Each row of the table is one of 13 films with (110) faces. The columns give the work function, mean nearest-neighbour distance and surface energy. All entries were obtained with AM05 in SIESTA 5.4.2.

```
crystal,crystal structure,film,work function (eV),mean nearest-neighbour distance (Å),surface energy (J/m²)
NaBi(110),P4/mmm,7.2 Å,3.41,3.402,0.44
LiSc(110),P4/mmm,12.5 Å,2.40,2.953,1.00
CaCdAu2(110),Heusler,9.7 Å,3.02,2.916,0.92
Li3Ag(110),Fm-3m,4.5 Å,2.65,2.753,0.68
ZnSnSb2(110),I-42d,6.6 Å,4.51,2.701,0.53
InCoCuAu(110),F-43m,4.3 Å,4.29,2.586,1.42
AlRu(110),CsCl type,10.5 Å,4.57,2.563,2.65
NiRu(110),P4/mmm,10.9 Å,4.67,2.500,3.12
FeNi(110),P4/mmm,8.7 Å,4.34,2.434,3.00
MnCoNiPd(110),Pmm2,4.3 Å,4.70,2.403,2.16
Fe(110),bcc,9.9 Å,4.65,2.402,3.13
VFe(110),CsCl type,8.0 Å,4.18,2.371,2.80
NiSi(110),P2_13,9.6 Å,4.65,2.300,1.44
```

The largest mean nearest-neighbour distance in the table belongs to NaBi(110), with 3.402 Å. The smallest belongs to NiSi(110), with 2.300 Å. The surface energy and the mean nearest-neighbour distance tend to move in opposite directions. This holds for most entries. NiRu(110) and NiSi(110) go against this tendency. NiRu(110) has the higher surface energy, 3.12 J/m² against 1.44 J/m². Yet its mean nearest-neighbour distance is larger, 2.500 Å against 2.300 Å.